Computed change in volume per atom, distance to the site's neighbours and density of states near the Fermi level across point defects in crystals that contain vanadium

The table lists the change in volume per atom, distance to the site's neighbours and density of states near the Fermi level of 7 point defects in crystals that contain vanadium, calculated with PBEsol in VASP.

| crystal | crystal structure | defect | change in volume (%) | mean distance to neighbours (Å) | DOS within 0.4 eV of the Fermi level (states/eV per atom) |
|---|---|---|---|---|---|
| Mg4VN4 | P-43m | 12.5% C | 0.747 | 2.17 | 0.26 |
| Nb3VN4 | P-6m2 | 6.25% C | 0.268 | 2.17 | 0.32 |
| VPbO3 | P4mm | 4.17% N | -1.017 | 1.65 | 0.40 |
| ZrTiVN3 | P3m1 | P-doped, cell of 24 atoms | 5.033 | 2.34 | 0.47 |
| V3Co | Pm-3n | 25% Ga | 2.142 | 2.62 | 1.13 |
| V3Si | Pm-3n | Mo-doped, cell of 32 atoms | 0.594 | 2.73 | 1.21 |
| TaV2 | cubic Laves | 12.5% Sc | 0.992 | 3.00 | 1.44 |

- The highest density of states near the Fermi level in the table belongs to TaV2 with 12.5% Sc, at 1.44 states/eV per atom, and the lowest to Mg4VN4 with 12.5% C, at 0.26 states/eV per atom.
- The density of states near the Fermi level and the distance to the site's neighbours mostly rise together across the table.
- The tendency fails for VPbO3 with 4.17% N and Mg4VN4 with 12.5% C. Although VPbO3 with 4.17% N has the higher density of states near the Fermi level, 0.40 states/eV per atom against 0.26 states/eV per atom, its distance to the site's neighbours of 1.65 Å is smaller than the 2.17 Å of Mg4VN4 with 12.5% C.
- The 3 crystals that contain nitrogen have a mean density of states near the Fermi level of 0.35 states/eV per atom, the others one of 1.04 states/eV per atom.